# A table of densities of states near the Fermi level for crystals that contain germanium

For 6 crystals that contain germanium, the densities of states near the Fermi level were computed with LAK. The program used was VASP. The table summarises the results. The geometry of each crystal was fixed in advance by a relaxation with r2SCAN. Unlike the other columns, the mean atomic mass does not come from the calculations but from the formula of each crystal.

```
crystal    structure  DOS within 0.2 eV of the Fermi level (states/eV per atom)  mean atomic mass (u)
Si6GeC            R3                                                      0.078                  31.6
HfTaGeO6        Imm2                                                      0.093                  58.7
Ni2SiGe       P2_1/m                                                      0.260                  54.5
Ti5Si3Ge2       P2/m                                                      0.472                  46.9
TiNbGe2         Cmmm                                                      0.481                  71.5
LaFe2Ge2      I4/mmm                                                      0.649                  79.2
```

The density of states near the Fermi level ranges from 0.078 states/eV per atom for Si6GeC to 0.649 states/eV per atom for LaFe2Ge2. The table suggests a connection between mean atomic mass and density of states near the Fermi level. Crystals with a higher mean atomic mass usually show a higher density of states near the Fermi level as well. The trend does not hold for HfTaGeO6 and Ti5Si3Ge2. Although the mean atomic mass of HfTaGeO6 is higher (58.7 u compared with 46.9 u), its density of states near the Fermi level of 0.093 states/eV per atom is lower than the 0.472 states/eV per atom of Ti5Si3Ge2.